This table covers 12 crystals that contain zirconium. It gives their density of states near the Fermi level and formation energy, calculated with r2SCAN. The program was GPAW 26.7.0. The mass column needs no calculation. The formula fixes it.

\begin{tabular}{lrrr}
\hline
crystal & mean atomic mass (u) & DOS within 0.2 eV of the Fermi level (states/eV per atom) & formation energy (eV/atom) \\
\hline
ZrNbO4 (R-3m) & 41 & 1.05 & -3.1051 \\
Zr6NiGe2 (P-62m) & 83 & 1.03 & -0.6156 \\
ZrTi2PtSi4 (Pm) & 62 & 0.52 & -0.6291 \\
ZrTa3Si4 (Pm) & 93 & 0.46 & -0.5550 \\
ZrAg5Sn2 (Pmm2) & 108 & 0.42 & -0.0244 \\
Zr2HfTiSi4 (Pmm2) & 65 & 0.39 & -0.5172 \\
Zr3NbN4 (P4/mmm) & 53 & 0.35 & -1.7401 \\
ZrNb2MoN4 (P3m1) & 54 & 0.31 & -1.0369 \\
ZrTa3C4 (Pm-3m) & 85 & 0.28 & -0.8220 \\
ZrN (NiAs type) & 53 & 0.27 & -1.9100 \\
ZrHfSi2 (P4/mmm) & 81 & 0.22 & -0.6892 \\
ZrTiGe2 (P-6m2) & 71 & 0.21 & -0.6953 \\
\hline
\end{tabular}

Of all entries, ZrAg5Sn2 has the highest formation energy: -0.0244 eV/atom. At the other end is ZrNbO4, with -3.1051 eV/atom. As a rule, the mean atomic mass is higher where the formation energy is higher. The rule is not strict.

Not every pair fits. For Zr2HfTiSi4 the formation energy is -0.5172 eV/atom and the mean atomic mass is 65 u. For ZrTa3C4 they are -0.8220 eV/atom and 85 u. The mean atomic mass of Zr2HfTiSi4 is lower, although its formation energy is higher. For the 3 crystals that contain niobium, the formation energy averages -1.9607 eV/atom. The remaining crystals average -0.7175 eV/atom.